This table holds maximum shift of a host atom, outward shift of the neighbours, density of states near the Fermi level and defect formation energy of 7 platinum vacancies. None of it is measured. I calculated everything with PBE+D3(BJ) in the unnamed plane-wave code.

| crystal | crystal structure | defect | max. shift of a host atom (Å) | mean outward shift of neighbours (Å) | DOS within 0.4 eV of the Fermi level (states/eV per atom) | defect formation energy (eV) |
|---|---|---|---|---|---|---|
| PtSeS | P3m1 | Pt vacancy (site 3 of 4), cell of 35 atoms | 0.179 | 0.1 | 0.302 | 2.768 |
| Pt2Se3S | P-3m1 | Pt vacancy (site 1 of 3), cell of 35 atoms | 0.123 | 0.0 | 0.305 | 2.468 |
| Pt3Se4S2 | P3m1 | Pt vacancy (site 2 of 3), cell of 35 atoms | 0.172 | 0.1 | 0.315 | 2.820 |
| PtTeS | P-3m1 | Pt vacancy (next to 6 Te), cell of 23 atoms | 0.530 | −0.1 | 0.322 | 1.669 |
| TiPt3Se7S | Pm | Pt vacancy (next to 2 S and 4 Se), cell of 23 atoms | 0.544 | −0.1 | 0.357 | 3.020 |
| Pt3SnSe7S | Pm | Pt vacancy (next to 1 S and 5 Se), cell of 23 atoms | 0.526 | −0.1 | 0.361 | 2.973 |
| TiPtS4 | P-3m1 | Pt vacancy, cell of 23 atoms | 0.631 | −0.1 | 0.391 | 3.901 |

The maximum shift of a host atom is largest for the Pt vacancy in TiPtS4, with 0.631 Å, and smallest for the Pt vacancy in Pt2Se3S, with 0.123 Å. Crystals with a larger maximum shift of a host atom mostly have a higher density of states near the Fermi level too. The Pt vacancy in PtSeS and the Pt vacancy in Pt2Se3S go against this. The Pt vacancy in PtSeS has the larger maximum shift of a host atom (0.179 Å against 0.123 Å), yet its density of states near the Fermi level is lower: 0.302 states/eV per atom against 0.305 states/eV per atom. The defects are neutral, and their energies are for atoms exchanged with the pure elements.